### The distance to the site's neighbours and change in volume per atom of germanium-doped crystals from calculation

Collected below are the distance to the site's neighbours and change in volume per atom of 13 germanium-doped crystals, obtained from PBE calculations carried out with Quantum ESPRESSO 7.5.

| crystal | crystal structure | defect | mean distance to neighbours (Å) | change in volume (%) |
|---|---|---|---|---|
| InN | zinc blende | Ge-doped, cell of 32 atoms | 1.931 | -1.601 |
| InSb | zinc blende | Ge-doped, cell of 32 atoms | 2.684 | -1.285 |
| In2AsP | R3m | Ge-doped, cell of 28 atoms | 2.490 | -0.787 |
| ScInO3 | R32 | Ge-doped, cell of 40 atoms | 2.182 | -0.528 |
| GaCuSe2 | I-42d | Ge-doped, cell of 32 atoms | 2.576 | 0.962 |
| GaIn2As2P | P3m1 | Ge-doped, cell of 24 atoms | 2.548 | 1.042 |
| AlIn2P3 | P3m1 | Ge-doped, cell of 24 atoms | 2.574 | 1.086 |
| AlIn3N4 | P3m1 | Ge-doped, cell of 32 atoms | 2.043 | 1.149 |
| NiSi2 | fluorite | Ge-doped, cell of 24 atoms | 2.410 | 1.162 |
| AlAgO2 | R-3m | Ge-doped, cell of 28 atoms | 1.937 | 2.456 |
| AlN | rock salt | Ge-doped, cell of 32 atoms | 2.120 | 2.476 |
| HfCrCN | Cm | Ge-doped, cell of 32 atoms | 2.492 | 3.368 |
| AlB2P3 | P3m1 | Ge-doped, cell of 24 atoms | 2.334 | 4.749 |

At the upper end of the change in volume per atom values stands Ge-doped AlB2P3 with 4.749 %. The lower end is held by Ge-doped InN, with -1.601 %. Ordering the crystals by change in volume per atom does not bring any clear order into their values of distance to the site's neighbours. Taken together, the 7 crystals that contain indium reach a mean change in volume per atom of -0.132 %. For the remaining crystals the mean is 2.529 %.